The mean nearest-neighbour distance and surface energy of films that contain selenium compared

Here we look at 15 films that contain selenium. Their mean nearest-neighbour distance and surface energy, given in the table, come from calculations with PET-OMat-S carried out in UPET 0.3.1.

| crystal | crystal structure | film | mean nearest-neighbour distance (Å) | surface energy (J/m²) |
|---|---|---|---|---|
| Sn4PbSe5(100) | I4/mmm | 6.3 Å | 2.8790 | 0.45 |
| Pb6SeS5(10-10) | P-3m1 | 10.9 Å | 2.7893 | 0.37 |
| Ca3Se2S(11-20) | P-6m2 | 4.1 Å | 2.7436 | 0.54 |
| Cs2PdPt2Se4(110) | Fmmm | 8.6 Å | 2.7155 | 0.64 |
| Pb5SeS4(010) | Immm | 5.9 Å | 2.7148 | 0.09 |
| MgCd2Te2Se(11-20) | P3m1 | 4.5 Å | 2.6697 | 0.20 |
| MnCrSe2(10-10) | P-3m1 | 13.2 Å | 2.6237 | 0.41 |
| Ta4GaSe8(001) | F-43m | 15.5 Å | 2.5152 | 0.27 |
| LaBiSe2O(100) | P4/nmm | 4.1 Å | 2.5098 | 0.30 |
| Ti2SeS(11-20) | P-6m2 | 9.8 Å | 2.4462 | 0.90 |
| ZnSe(10-10) | wurtzite | 14.0 Å | 2.4434 | 0.27 |
| InCuSe2(110) | I-42d | 8.2 Å | 2.4379 | 0.32 |
| MnSe2(001) | Pa-3 | 5.8 Å | 2.4234 | 0.42 |
| LiGaSeS(100) | Pmn2_1 | 3.9 Å | 2.3382 | 0.19 |
| FeSe2(001) | Pa-3 | 8.6 Å | 2.3293 | 0.79 |

Sorting the crystals by mean nearest-neighbour distance leaves the surface energy scattered, so within this table the two are not clearly related. The surface energy ranges from 0.09 J/m² for Pb5SeS4(010) up to 0.90 J/m² for Ti2SeS(11-20). A similar mean nearest-neighbour distance does not guarantee a similar surface energy. For Ti2SeS(11-20) and InCuSe2(110) the mean nearest-neighbour distance is 2.4462 Å and 2.4379 Å, but the surface energy is 0.90 J/m² and 0.32 J/m².